Summary of density of states near the Fermi level, maximum atomic spin moment and work function across films with (100) faces that contain cobalt

Below are 6 films with (100) faces that contain cobalt with their density of states near the Fermi level, maximum atomic spin moment and work function. All values were calculated with PBE in GPAW 26.7.0. These calculations start from structures relaxed earlier with PBEsol.

```
crystal	crystal structure	film	DOS within 0.2 eV of the Fermi level (states/eV per atom)	max. spin moment of an atom (μB)	work function (eV)
HfCoNiSi2(100)	I-4m2	5.5 Å	0.94	0.207	4.586
CoIr2(100)	Immm	4.0 Å	1.61	1.722	4.724
Co3Ag(100)	Pmmn	4.1 Å	1.11	1.823	4.695
CoAu3Pd(100)	–	8 Å, Co at the surface	0.83	1.933	4.256
FeCo3(100)	P2/m	8.4 Å	1.08	2.791	4.386
FeCo(100)	Cmmm	5.6 Å	1.14	2.812	3.431
```

If you compare two crystals, the one with the larger work function usually has the smaller maximum atomic spin moment. CoIr2(100) goes against this: its work function is larger than that of HfCoNiSi2(100) (4.724 eV against 4.586 eV), yet its maximum atomic spin moment is larger (1.722 μB against 0.207 μB).